**Minimum direct gaps for crystals of three elements**

Calculated values of minimum direct gaps follow for 12 crystals of three elements. Method: vdW-DF-C09. Program: SIESTA. The structures used here were relaxed in advance at the PBE+D3(BJ) level. Mean atomic mass is taken from the formula rather than calculated.

| crystal | structure | minimum direct gap (eV) | mean atomic mass (u) |
|---|---|---|---|
| HfSnSe4 | C2/m | 0.71 | 102.18 |
| Zr2Hf3S10 | C2/m | 0.84 | 69.23 |
| Mg4AsI5 | I4/mmm | 1.25 | 80.66 |
| WMo3S8 | Imm2 | 1.52 | 60.68 |
| W2SeS3 | P3m1 | 1.53 | 90.47 |
| WMoS4 | C2/m | 1.61 | 68.01 |
| AlAuCl4 | C2/m | 1.99 | 60.96 |
| Ca4AsI5 | I4/mmm | 2.02 | 86.97 |
| HfNCl | R-3m | 2.45 | 75.98 |
| ScB5N6 | P-62m | 2.49 | 15.25 |
| AlB3N4 | Imm2 | 2.80 | 14.43 |
| InB5N6 | P-62m | 3.23 | 21.08 |

At the top of the range in minimum direct gap stands InB5N6, with 3.23 eV. At the bottom stands HfSnSe4, with 0.71 eV. Crystals with a higher mean atomic mass mostly have a smaller minimum direct gap. Ca4AsI5 and WMo3S8 are an exception. The mean atomic mass of Ca4AsI5, 86.97 u, exceeds that of WMo3S8, 60.68 u, yet the minimum direct gap of Ca4AsI5 is larger: 2.02 eV against 1.52 eV. The same holds for W2SeS3 compared with Zr2Hf3S10. The mean atomic mass of W2SeS3, 90.47 u, is higher than the 69.23 u of Zr2Hf3S10, yet its minimum direct gap, 1.53 eV, is larger than 0.84 eV.